The table lists the bulk modulus, mean nearest-neighbour distance and band gap of 8 crystals that contain oxygen. All values were calculated with PBEsol in VASP.

```
crystal            structure  bulk modulus (GPa)  mean nearest-neighbour distance (Å)  band gap (eV)
Sr2GaBiO6              Fm-3m              140.93                               2.1490          0.000
Ba2TaVO6              P4/mmm              166.61                               2.1503          0.000
CaRuO3      cubic perovskite              178.83                               2.0945          0.000
PtGeO2                  R-3m              164.44                               2.0326          0.000
Mg2ZnCdSO3                Pm               99.01                               2.0375          0.690
HfZn4SnO8              F-43m              169.89                               2.0099          0.978
Hf2N2O                I4/mmm              170.46                               2.0122          1.840
GdBrO                 P4/nmm               31.41                               2.5530          2.869
```

The data give no clear trend between the bulk modulus and the band gap.

Some of these crystals exist only on paper. Calculations like these do not show whether they can be made.